We calculated the density, minimum direct gap and volume per atom for 12 crystals of space group P3m1 with PBEsol in VASP. The results are given in the table. The mean atomic mass needed no calculation of the kind described above, since it followed from the formula alone.

```
crystal      mean atomic mass (u)  density (g/cm³)  minimum direct gap (eV)  volume per atom (Å³)
GaB3P2N2                     24.0            3.929                    0.531                  10.1
YGa4BN6                      38.6            5.604                    1.763                  11.4
MgGeN2                       31.2            4.333                    0.191                  12.0
Ga4As3P                      66.8            5.040                    0.633                  22.0
Al6SbAs2P3                   43.9            3.222                    0.368                  22.6
Mg4CdS5                      37.0            2.674                    2.116                  23.0
Mg2Zn2Se3S                   56.0            3.984                    1.779                  23.4
HfSi2Ge3                     75.4            5.344                    0.326                  23.4
ZnCd5S6                      68.3            4.754                    1.127                  23.9
Mg2Zn4Te3S3                  65.8            4.410                    0.625                  24.8
Cd3HgSe2S2                   95.0            5.914                    0.184                  26.7
Pb2SbI                      165.8            6.967                    0.609                  39.5
```

The highest density in the table belonged to Pb2SbI, at 6.967 g/cm³, while Mg4CdS5 had the lowest density, at 2.674 g/cm³. As a rule, though not without exceptions, the crystals with the higher density were also those with the higher mean atomic mass. Comparing YGa4BN6 with ZnCd5S6 gave a counterexample. The density of YGa4BN6, 5.604 g/cm³, was higher than that of ZnCd5S6, 4.754 g/cm³, whereas its mean atomic mass, 38.6 u, was lower than the 68.3 u found for ZnCd5S6. We found ZnCd5S6 to be less dense than YGa4BN6 even though its atoms were heavier. Its volume per atom was 23.9 Å³, compared with 11.4 Å³ for YGa4BN6. Because density is the mean atomic mass divided by this volume, the larger volume of ZnCd5S6 accounted for the result. We split the table into the 4 crystals that contain magnesium and the others. The mean density was 3.850 g/cm³ for the first group and 5.097 g/cm³ for the second.